In this section we turn to 11 crystals of space group P4/mmm, whose net spin moment per atom and degree of spin polarisation near the Fermi level were calculated with PBE using FLEUR and are set out in the table below.

| crystal | net moment per atom (μB) | degree of spin polarisation (%) |
|---|---|---|
| NiMo | 0.04 | 12.9 |
| AlNi6Ru | 0.46 | 20.5 |
| Al2CoIr | 0.06 | 26.9 |
| MnCuAg2 | 1.01 | 30.1 |
| CoNiRu2 | 0.54 | 31.8 |
| Mg2Mn6CN | 0.98 | 31.9 |
| MnZn2Cu | 0.68 | 33.2 |
| Mn2ZnAl | 1.30 | 49.8 |
| Fe3Co2Pt | 2.02 | 55.1 |
| Fe3Co2Pd | 2.03 | 56.7 |
| Fe3Co2Ni | 2.09 | 70.5 |

- The degree of spin polarisation near the Fermi level and the net spin moment per atom tend to go together: where the degree of spin polarisation near the Fermi level is higher, the net spin moment per atom is mostly larger as well.
- A departure from this tendency is seen for MnZn2Cu and MnCuAg2. Of the two, MnZn2Cu has the higher degree of spin polarisation near the Fermi level, 33.2 % compared with 30.1 %, whereas its net spin moment per atom, 0.68 μB, is smaller than the 1.01 μB of MnCuAg2.
- Averaged over the 3 crystals that contain iron, the net spin moment per atom comes to 2.05 μB, compared with 0.63 μB for the remainder.
- The net spin moments per atom range from 0.04 μB for NiMo up to 2.09 μB for Fe3Co2Ni.
- The net spin moment per atom decreases throughout the series Fe3Co2Ni 2.09 μB, Fe3Co2Pd 2.03 μB, Fe3Co2Pt 2.02 μB, in which one element descends its group of the periodic table.